**Calculated band gap, density and mean nearest-neighbour distance for crystals of space group Cmc2_1**

Using the unnamed code with PBEsol, we calculated the band gap, density and mean nearest-neighbour distance for 9 crystals of space group Cmc2_1. The table shows what came out. The column with the mean atomic mass needs no calculation, since the formula fixes it.

```
crystal   band gap (eV)  density (g/cm³)  mean nearest-neighbour distance (Å)  mean atomic mass (u)
NiAs               0.00              8.0                                 2.39                 66.81
VMo2N3             0.00              8.4                                 2.09                 47.48
Ba2PbAs2           0.21              6.4                                 2.98                126.34
Sc2GaN3            0.94              4.5                                 2.00                 33.61
K2S3               1.21              2.2                                 2.51                 34.88
Mg2SbN3            1.44              4.3                                 2.01                 35.40
Mg2AsN3            2.61              3.8                                 1.88                 27.59
Zn2PN3             2.67              5.4                                 1.76                 33.96
Mg2PN3             3.59              3.1                                 1.78                 20.27
```

As a rule of thumb for this table, the mean atomic mass is higher in crystals whose mean nearest-neighbour distance is larger. The tendency does not hold everywhere. Compare K2S3 and VMo2N3: the mean nearest-neighbour distance is 2.51 Å for K2S3 and 2.09 Å for VMo2N3, while the mean atomic mass is 34.88 u for K2S3 and 47.48 u for VMo2N3, so the mean atomic mass of K2S3 is lower. Replacing one element by heavier members of its group, Mg2PN3 1.78 Å, Mg2AsN3 1.88 Å, Mg2SbN3 2.01 Å, raises the mean nearest-neighbour distance each time.